The 6 crystals that contain zinc in this table are compared by minimum direct gap, effective hole mass and effective electron mass. The calculations used AM05 and were run in SIESTA. All calculations used structures previously relaxed with PBE. The mean atomic masses are determined by the formulas, not by the calculations.

| crystal | structure | mean atomic mass (u) | minimum direct gap (eV) | hole mass (mₑ) | electron mass (mₑ) |
|---|---|---|---|---|---|
| ZnCdSn2O6 | R3 | 51 | 1.105 | 2.5 | 0.155 |
| MgZn4O5 | Cm | 37 | 1.216 | 0.6 | 0.191 |
| Zn4HgTeSe4 | Imm2 | 91 | 0.503 | 0.2 | 0.058 |
| Mg2ZnCdO4 | P4mm | 36 | 1.688 | 0.7 | 0.230 |
| Mg2ZnGeO4 | P4mm | 31 | 1.733 | 1.5 | 0.422 |
| MgZnCd2O4 | P3m1 | 47 | 0.399 | 0.3 | 0.112 |

ZnCdSn2O6 has the largest effective hole mass in the table (2.5 mₑ). The smallest effective hole mass is found for Zn4HgTeSe4 (0.2 mₑ). There is a general tendency for the effective electron mass to be larger where the effective hole mass is larger. Compare ZnCdSn2O6 (effective hole mass 2.5 mₑ, effective electron mass 0.155 mₑ) with Mg2ZnCdO4 (effective hole mass 0.7 mₑ, effective electron mass 0.230 mₑ). The effective hole mass is larger for ZnCdSn2O6, but the effective electron mass is smaller, contrary to the tendency.